## Effective electron mass and minimum direct gap of crystals that contain oxygen

The following table gives calculated effective electron mass and minimum direct gap for 10 crystals that contain oxygen. The calculations used LDA+U and were carried out in SIESTA. Before these calculations, all structures had been relaxed with PBEsol. Do not count the mean atomic mass among the computed results. It is fixed by the formula.

```
crystal             electron mass (mₑ)  mean atomic mass (u)  minimum direct gap (eV)
B2AsPO8 (I-4)                      1.6                 21.29                    4.775
Y2AsPO8 (I-42d)                    0.9                 34.31                    4.518
TiO2 (P3_221)                      1.4                 26.62                    3.892
Ca2TiSnO6 (Pmm2)                   0.6                 34.27                    3.403
Mg4ZrSnO8 (P2/m)                   0.4                 31.08                    3.402
BaSr2Zr3O9 (P-3m1)                 0.5                 48.68                    3.360
Li2TaSbO6 (R-3)                    0.6                 41.26                    3.230
Ti2SnPb3O9 (Pmm2)                  0.6                 65.34                    1.915
KAuRe2O8 (I-4)                     0.6                 61.37                    1.362
HfSi2GeO8 (I-4m2)                  0.4                 36.27                    1.309
```

The table shows an inverse tendency between minimum direct gap and mean atomic mass. A larger minimum direct gap mostly comes with a lower mean atomic mass. When Y2AsPO8 and Mg4ZrSnO8 are compared, the tendency is reversed: Y2AsPO8 has the larger minimum direct gap, 4.518 eV against 3.402 eV, yet its mean atomic mass is higher, 34.31 u against 31.08 u. BaSr2Zr3O9 and HfSi2GeO8 are a further exception. The minimum direct gap is larger for BaSr2Zr3O9 (3.360 eV) than for HfSi2GeO8 (1.309 eV), but the mean atomic mass does not follow, since 48.68 u for BaSr2Zr3O9 is higher than 36.27 u for HfSi2GeO8. The minimum direct gap spans a range from 1.309 eV for HfSi2GeO8 up to 4.775 eV for B2AsPO8.